Net spin moment per atom and density of states near the Fermi level in a set of crystals of space group Cmme that contain iron

We consider 6 crystals of space group Cmme that contain iron. Their net spin moment per atom and density of states near the Fermi level were calculated with GPAW 26.7.0 at the PBEsol level and are listed below. The mean atomic mass is included for reference. It is derived from the formula, not from the calculations.

```
crystal   net moment per atom (μB)  mean atomic mass (u)  DOS within 0.2 eV of the Fermi level (states/eV per atom)
MnFe                          1.40                    55                                                       1.40
MnFe2                         1.68                    56                                                       1.26
FeCo                          2.10                    57                                                       1.13
Fe2Ni                         1.68                    57                                                       1.08
FeMo                          1.05                    76                                                       0.76
KMnFeAs2                      0.54                    60                                                       0.63
```

The density of states near the Fermi level is highest for MnFe, at 1.40 states/eV per atom, and lowest for KMnFeAs2, at 0.63 states/eV per atom. As the density of states near the Fermi level increases, the mean atomic mass mostly decreases. Compare FeMo with KMnFeAs2. The density of states near the Fermi level is higher for FeMo (0.76 states/eV per atom, against 0.63 states/eV per atom), while the mean atomic mass of FeMo is higher (76 u, against 60 u).